Band gaps of crystals that contain titanium

We calculate the band gaps of 9 crystals that contain titanium. We use HSE03 and run the calculations in the unnamed plane-wave code. The table below shows the results. We take the structures as relaxed with PBE. Mean atomic mass is a property of the formula. It is not an output of the calculations.

\begin{tabular}{lrrr}
\hline
crystal & structure & mean atomic mass (u) & band gap (eV) \\
\hline
ZrTi3VN5 & I4mm & 36 & 0.000 \\
KTi2TaO6 & P4mm & 41 & 0.000 \\
TiAlCu & P3m1 & 46 & 0.000 \\
LaTi2AuO6 & P4/mmm & 53 & 2.230 \\
LaTi2CuO6 & P4/mmm & 39 & 2.713 \\
BaSrTi2O6 & P4/mmm & 42 & 2.960 \\
LaTi2AgO6 & P4/mmm & 44 & 3.045 \\
LiLaTi2O6 & P4/mmm & 34 & 3.204 \\
Cs2TiCl6 & Fm-3m & 58 & 3.369 \\
\hline
\end{tabular}

Follow one element down its group: LaTi2CuO6 2.713 eV, LaTi2AgO6 3.045 eV, LaTi2AuO6 2.230 eV. The band gap does not change in one direction. Compare the mean atomic mass with the band gap. No clear trend links them in this set. The 4 crystals that contain lanthanum have a mean band gap of 2.798 eV. The others have a mean of 1.266 eV.